Calculations with PBE in CP2K 2026.2 gave the work function and density of states near the Fermi level of the 14 films with (100) faces listed here. The crystal structures had been relaxed with LDA before these calculations.

```
crystal          crystal structure                     film  work function (eV)  DOS within 0.2 eV of the Fermi level (states/eV per atom)
Ta5VC6(100)                   C2/m                    6.6 Å               3.520                                                      0.401
TiAg(100)                   P4/nmm                    7.1 Å               3.629                                                      0.885
Ti5WC6(100)                   C2/m                   12.8 Å               4.011                                                      0.228
HfAl3(100)                  I4/mmm                    3.9 Å               4.098                                                      0.536
MgAl2InSi2(100)             Pmn2_1                    7.9 Å               4.139                                                      0.417
LaPd2Sb2(100)               P4/nmm                    4.6 Å               4.142                                                      0.545
TiTaAl4(100)                  P2/m                    6.0 Å               4.403                                                      0.548
WMoSi4(100)                   C2/m                   11.7 Å               4.515                                                      0.368
NiGe(100)                        –   8 Å, Ge at the surface               4.594                                                      0.554
W4SbP3(100)                      –  11 Å, Sb at the surface               4.654                                                      0.419
TaNbAsP(100)                  Imm2                    6.7 Å               4.686                                                      0.622
InPt2As(100)                Pmn2_1                    5.5 Å               4.724                                                      0.508
PdPt(100)                   P4/nmm                    6.9 Å               4.825                                                      1.874
PdSe2(100)                    Pa-3                    6.2 Å               4.986                                                      0.241
```

At 1.874 states/eV per atom, PdPt(100) showed the highest density of states near the Fermi level of the table. Ti5WC6(100) showed the lowest density of states near the Fermi level, at 0.228 states/eV per atom. The density of states near the Fermi level showed no clear dependence on work function across the table.